Here 10 crystals that contain palladium are listed with Fermi velocity and density. These values were calculated in VASP 6.6.1 with PBEsol.

```
crystal                mean Fermi velocity (×10⁵ m/s)  density (g/cm³)
InAuPd (half-Heusler)                            9.64           11.388
CuPd2Sb (P-6m2)                                  6.59            9.325
AlGaCoPd (P4mm)                                  5.22            8.507
InNiPd2 (F-43m)                                  5.08           10.882
PdIrSi2 (P4/mmm)                                 5.00           10.923
AuPd (NiAs type)                                 3.30           13.556
HfPd3 (Cu3Au type)                               3.10           13.409
TiGaAgPd (F-43m)                                 3.09            9.054
TiPd (Pmma)                                      2.95            8.501
Fe2NiPd (P3m1)                                   2.94            9.483
```

No clear link between the density and the Fermi velocity appears in these data. At 9.64 ×10⁵ m/s, InAuPd has the highest Fermi velocity in the table. At the other end stands Fe2NiPd, with 2.94 ×10⁵ m/s.